### Computed shear modulus and Poisson's ratio of crystals that contain hafnium

What you see in the table are the shear modulus and Poisson's ratio of 10 crystals that contain hafnium, calculated with SevenNet-0 using SevenNet 0.13.0. The mean atomic mass is not a calculated result. It follows directly from the formula.

\begin{tabular}{lrrrr}
\hline
crystal & structure & shear modulus (GPa) & mean atomic mass (u) & Poisson's ratio \\
\hline
ZrHfN2 & P-6m2 & 105.36 & 74 & 0.32 \\
ZrHfC2O8 & I-4m2 & 75.17 & 35 & 0.32 \\
Na6Li2HfO6 & P1 & 33.93 & 28 & 0.27 \\
HfRhSi & P-62m & 43.34 & 103 & 0.39 \\
HfAg3 & Cu3Au type & 27.91 & 126 & 0.38 \\
Zr2Hf3N5 & C2/m & 97.24 & 79 & 0.34 \\
LiHf5 & P-62m & 14.99 & 150 & 0.42 \\
Hf2Ti2NbC4N & Imm2 & 136.42 & 61 & 0.28 \\
BaSrHfSnO6 & R-3m & 87.92 & 62 & 0.25 \\
HfIn2GeO7 & Cm & 37.35 & 54 & 0.35 \\
\hline
\end{tabular}

- The Poisson's ratio spans from 0.25 for BaSrHfSnO6 up to 0.42 for LiHf5.
- In general, a higher mean atomic mass comes with a higher Poisson's ratio in this table, with some exceptions.
- BaSrHfSnO6 and ZrHfC2O8 go against the trend. BaSrHfSnO6 has the higher mean atomic mass of the two (62 u versus 35 u), but its Poisson's ratio of 0.25 is lower than the 0.32 we get for ZrHfC2O8.
- Group the crystals into those that contain oxygen, 4 of them, and the others. The mean Poisson's ratio is 0.30 for the first group and 0.35 for the second.